### Fermi velocity and density of states near the Fermi level for a set of crystals of space group R-3m that contain magnesium

In Quantum ESPRESSO 7.5, we ran PBE calculations on 11 crystals of space group R-3m that contain magnesium. The table holds the resulting Fermi velocity and density of states near the Fermi level. You do not need a calculation for the mean atomic mass: it is determined by the formula alone.

| crystal | mean atomic mass (u) | mean Fermi velocity (×10⁵ m/s) | DOS within 0.2 eV of the Fermi level (states/eV per atom) |
|---|---|---|---|
| LiMg | 16 | 8.9 | 0.409 |
| Mg | 24 | 10.2 | 0.398 |
| MgAl | 26 | 11.8 | 0.415 |
| MgFeO2 | 28 | 1.9 | 0.434 |
| MgSiP2 | 29 | 5.6 | 0.382 |
| MgCuO2 | 30 | 1.3 | 0.802 |
| MgSiAs2 | 51 | 6.3 | 0.437 |
| MgPtO2 | 63 | 2.6 | 0.915 |
| MgSiSb2 | 74 | 7.0 | 0.550 |
| MgCd3 | 90 | 10.7 | 0.349 |
| MgPb | 116 | 11.6 | 0.319 |

As a tendency, a crystal with a higher Fermi velocity has a lower density of states near the Fermi level. One exception is MgAl, whose Fermi velocity of 11.8 ×10⁵ m/s is higher than the 5.6 ×10⁵ m/s of MgSiP2, whilst its density of states near the Fermi level, 0.415 states/eV per atom, is higher than 0.382 states/eV per atom. A further exception appears when MgSiSb2 is compared with MgFeO2. The Fermi velocity of MgSiSb2 is higher, at 7.0 ×10⁵ m/s versus 1.9 ×10⁵ m/s, while the density of states near the Fermi level of MgSiSb2 is higher, at 0.550 states/eV per atom versus 0.434 states/eV per atom. Of all crystals in the table, MgAl has the highest Fermi velocity (11.8 ×10⁵ m/s), and MgCuO2 has the lowest Fermi velocity (1.3 ×10⁵ m/s). Averaged over the 3 crystals that contain oxygen, the Fermi velocity comes to 1.9 ×10⁵ m/s. The other crystals average 9.0 ×10⁵ m/s.